### Tellurium-doped crystals compared by substitution energy and density of states near the Fermi level

The 7 tellurium-doped crystals in this table are compared by substitution energy and density of states near the Fermi level. The calculations used PBE+D3(BJ) and were run in GPAW.

```
crystal   crystal structure                      defect  substitution energy (eV)  DOS within 0.4 eV of the Fermi level (states/eV per atom)
HfSn3Se8               P2/m  Te-doped, cell of 24 atoms                     0.485                                                       0.18
Bi4SeS                P-3m1  Te-doped, cell of 36 atoms                     0.472                                                       0.43
ZrSnSe4                P2/m  Te-doped, cell of 24 atoms                     0.507                                                       0.27
TiSeS                  P3m1  Te-doped, cell of 27 atoms                     0.610                                                       0.30
TaAsCl                P-6m2  Te-doped, cell of 24 atoms                     0.855                                                       0.46
NbMoSe4               P-6m2  Te-doped, cell of 24 atoms                     0.775                                                       0.40
InAgI4                P-3m1  Te-doped, cell of 36 atoms                     0.441                                                       0.70
```

Knowing the density of states near the Fermi level of a crystal in this table does not allow a useful estimate of its substitution energy. The substitution energy ranges from 0.441 eV for Te-doped InAgI4 to 0.855 eV for Te-doped TaAsCl. The defects carry no charge, and the atoms added or removed are exchanged with the pure elements.